Density and mean nearest-neighbour distance across crystals that contain molybdenum

Below are density and mean nearest-neighbour distance of 12 crystals that contain molybdenum, calculated with PBE+D3(BJ) using GPAW 26.7.0.

| crystal | structure | density (g/cm³) | mean nearest-neighbour distance (Å) |
|---|---|---|---|
| V2WMoS8 | P3m1 | 5.214 | 2.37 |
| MoS2 | CdI2 type | 5.263 | 2.42 |
| Mo2TeS3 | Cm | 6.066 | 2.45 |
| Mo2TeS3 | P-6m2 | 6.146 | 2.48 |
| WMo3Se2S6 | Pmm2 | 6.349 | 2.42 |
| ZrMoPBr | Pmm2 | 6.704 | 2.57 |
| ReMoS4 | P-6m2 | 6.704 | 2.40 |
| MoSe2 | R3m | 7.159 | 2.53 |
| TaMoSe2S2 | P-6m2 | 7.188 | 2.50 |
| MoTeSe | Cm | 7.659 | 2.59 |
| HfMoTe4 | Pmn2_1 | 8.475 | 2.77 |
| NbWMo2Te8 | Pm | 8.502 | 2.74 |

The largest mean nearest-neighbour distance belongs to HfMoTe4 (2.77 Å) and the smallest to V2WMoS8 (2.37 Å). Where the density is higher, the mean nearest-neighbour distance is mostly larger as well. One exception is ReMoS4. Its density is higher than that of Mo2TeS3 (Cm) (6.704 g/cm³ vs 6.066 g/cm³), but its mean nearest-neighbour distance is smaller (2.40 Å vs 2.45 Å).

Calculations like these don't show whether all of these crystals can be made, and some exist only on paper.